**A table of mean nearest-neighbour distance, formation energy and lattice parameter c for crystals of space group I-42d that contain tin**

For each of 6 crystals of space group I-42d that contain tin, the table shows the mean nearest-neighbour distance, formation energy and lattice parameter c. These are calculated values (rMS-RPBEl, VASP 6.6.1).

| crystal | mean nearest-neighbour distance (Å) | formation energy (eV/atom) | c (Å) |
|---|---|---|---|
| SiSn3 | 2.8335 | 0.19 | 6.177 |
| GeSn3 | 2.8937 | 0.07 | 6.234 |
| InSn3 | 3.0323 | 0.01 | 6.320 |
| Sn3Sb | 3.0538 | 0.01 | 6.354 |
| Sn3Bi | 3.0741 | 0.02 | 6.445 |
| SiSnAs2 | 2.5113 | 0.12 | 8.204 |

By lattice parameter c, SiSnAs2 comes out on top with 8.204 Å and SiSn3 at the bottom with 6.177 Å. Knowing the lattice parameter c of a crystal in this table says little about its formation energy.